For 12 crystals that contain hafnium, the densities of states near the Fermi level were calculated with rVV10 in VASP, and the results are collected in the following table. The structures used here had previously been relaxed with r2SCAN. It should be borne in mind that the mean atomic mass is determined by the chemical formula alone and was not calculated.

| crystal | structure | mean atomic mass (u) | DOS within 0.2 eV of the Fermi level (states/eV per atom) |
|---|---|---|---|
| HfTa2Nb2Ge5 | R3m | 108.94 | 0.508 |
| HfSi | Pnma | 103.29 | 0.230 |
| Hf2Ta3C5 | C2/m | 95.99 | 0.265 |
| Hf5C2N3 | R-3m | 95.85 | 0.222 |
| HfV2 | cubic Laves | 93.46 | 2.265 |
| HfTa2Nb2Si5 | R3m | 86.66 | 0.512 |
| Hf3MoN4 | Imm2 | 85.93 | 0.359 |
| ZrHf3N4 | Imm2 | 85.34 | 0.245 |
| Hf3VN4 | Imm2 | 80.31 | 0.434 |
| Hf3TiN4 | Imm2 | 79.92 | 0.278 |
| HfTa2Nb2C5 | R3m | 78.63 | 0.291 |
| HfTi3Si4 | Pmmm | 54.30 | 0.527 |

The mean atomic mass and the density of states near the Fermi level do not appear to be related in any clear way for the crystals listed here. When one element is exchanged for its heavier homologue down the group, as in HfTa2Nb2C5 0.291 states/eV per atom, HfTa2Nb2Si5 0.512 states/eV per atom, HfTa2Nb2Ge5 0.508 states/eV per atom, the density of states near the Fermi level does not change in a single direction. The density of states near the Fermi level ranges from 0.222 states/eV per atom for Hf5C2N3 to 2.265 states/eV per atom for HfV2.